## Calculated formation energy and density of states near the Fermi level: crystals that contain chromium

Each row holds one of 11 crystals that contain chromium. The columns give formation energy and density of states near the Fermi level. The values come from calculations with PBEsol in Quantum ESPRESSO.

```
crystal     structure  formation energy (eV/atom)  DOS within 0.2 eV of the Fermi level (states/eV per atom)
ZrCrN2          P-3m1                     −1.0200                                                      0.355
CrAgTe2         P-3m1                     −0.0506                                                      0.296
Cr3GaP          Pm-3m                      0.4508                                                      0.851
CrCS           Pmn2_1                      0.1909                                                      0.634
CrP2           P6/mmm                      0.3974                                                      0.951
CrFe4            C2/m                      0.0280                                                      0.868
Cr2InCuSe6         R3                     −0.3454                                                      0.398
NbCrO4          I-4m2                     −2.3850                                                      0.144
BaSrCrO3         Imm2                     −2.3320                                                      0.304
Cr2WP3          P-6m2                     −0.5706                                                      0.556
CrAuTe2         P-3m1                      0.0170                                                      0.374
```

The density of states near the Fermi level and the formation energy tend to rise together in this table. The tendency fails for ZrCrN2 and CrAgTe2. The density of states near the Fermi level is 0.355 states/eV per atom for ZrCrN2 and 0.296 states/eV per atom for CrAgTe2. The formation energy is −1.0200 eV/atom for ZrCrN2 and −0.0506 eV/atom for CrAgTe2, so that of ZrCrN2 is lower. Split the table by whether the crystals contain phosphorus. The 3 that do have a mean density of states near the Fermi level of 0.786 states/eV per atom. The others have a mean of 0.422 states/eV per atom.